Computed shear modulus, mean nearest-neighbour distance and elastic constant C12 for crystals of space group P3m1

Below are 11 crystals of space group P3m1, each with its shear modulus, mean nearest-neighbour distance and elastic constant C12 as calculated with GFN1-xTB in tblite 0.8.0.

```
crystal	shear modulus (GPa)	mean nearest-neighbour distance (Å)	C12 (GPa)
HfV5CN5	75.5	2.0193	192.8
Si5PbC6	116.9	1.9417	114.5
ZrSi3Ge3C	28.9	2.2725	69.4
Al4As3P	30.1	2.3982	53.0
Al3Ga3SbAs5	23.3	2.4545	50.6
Ge11Pb	25.1	2.5236	50.5
Al6As5P	29.3	2.4033	49.4
Ge5PbC2	15.3	2.1880	46.4
ZrW3Se5S3	29.0	2.5013	42.6
In3TlAs4	15.9	2.6385	39.5
AlGa5As6	26.5	2.4774	28.2
```

In general, the mean nearest-neighbour distance falls as the elastic constant C12 rises, although not in every case. Counter to this tendency, the mean nearest-neighbour distance of Al3Ga3SbAs5 (2.4545 Å) is larger than that of Ge5PbC2 (2.1880 Å), even though the elastic constant C12 of Al3Ga3SbAs5 is higher (50.6 GPa vs 46.4 GPa). Averaged over the 4 crystals that contain carbon, the elastic constant C12 is 105.8 GPa, compared with 44.8 GPa for the rest.

Some of the crystals here exist only on paper, and calculations like these do not tell which of them can be made.